Below are 17 films with (100) faces that contain copper. For each, the surface energy and work function were calculated. The calculations used PBEsol in GPAW 26.7.0.

```
crystal,crystal structure,film,surface energy (J/m²),work function (eV)
ZnCu2(100),I4/mmm,5.3 Å,1.575,4.42
Al4CuRh(100),I422,6.0 Å,1.750,4.35
Al4CuPt(100),I422,12.2 Å,1.565,4.32
Al6CuRu2(100),C2/m,8.4 Å,1.710,3.89
TiCu(100),P4/nmm,7.7 Å,2.283,3.63
MgCuP(100),Pnma,6.5 Å,1.031,2.92
NiCuAgSn(100),Pmn2_1,4.3 Å,1.119,4.46
Cu2GeSe3(100),Imm2,7.9 Å,0.358,5.07
Zr3Cu2Rh(100),Cmmm,9.1 Å,1.745,3.78
CuAuBi(100),P4/nmm,8.4 Å,0.765,4.62
Cu2Sb(100),P4/nmm,4.0 Å,0.884,4.85
CuAu(100),Pmmn,7.0 Å,1.476,4.87
AlNiCu(100),I4mm,5.8 Å,2.113,4.40
Al2CoCu(100),Pmn2_1,8.3 Å,1.558,4.65
CuAu3Sn4(100),C2/m,16.1 Å,1.024,4.60
MgCuS2(100),C2/m,13.3 Å,0.493,5.27
Al4CuAu(100),I422,6.2 Å,1.255,4.48
```

- Crystals with a higher surface energy mostly have a smaller work function.
- ZnCu2(100) and MgCuP(100) break the tendency. With 1.575 J/m², the surface energy of ZnCu2(100) is higher than the 1.031 J/m² of MgCuP(100). Its work function, 4.42 eV, is larger than the 2.92 eV of MgCuP(100).
- MgCuP(100) and CuAu3Sn4(100) have nearly the same surface energy, 1.031 J/m² and 1.024 J/m². Their work function differs clearly, 2.92 eV against 4.60 eV.